## Volume per atom, lattice parameter c and lattice parameter b for a set of crystals of space group Ama2

Below are 10 crystals of space group Ama2 with their volume per atom, lattice parameter c and lattice parameter b, as calculated using VASP 6.6.1 with HSE06.

```
crystal     volume per atom (Å³)   c (Å)   b (Å)
MgAg2SnTe4                  33.7  12.757  9.1772
Cu2HgSnTe4                  30.4  12.467  8.8282
CdCu2SiTe4                  28.4  12.174  8.6650
Zn2AlCuTe4                  28.3  12.228  8.6062
AlCuTe2                     27.7  12.056  8.5627
MgGa2SiAs4                  23.2  11.554  8.0302
Mg2AlAgS4                   22.1  11.338  7.8726
Zn2GaAgS4                   20.9  11.218  7.7510
ZnBeGeSnP4                  19.9  10.922  7.6513
ZnCu2GeS4                   18.9  10.541  7.5586
```

At the top of the volume per atom range sits MgAg2SnTe4 with 33.7 Å³. At the bottom is ZnCu2GeS4 with 18.9 Å³. In this set, the order by lattice parameter b follows the order by volume per atom exactly. The 5 crystals that contain tellurium have a mean volume per atom of 29.7 Å³. The others average 21.0 Å³.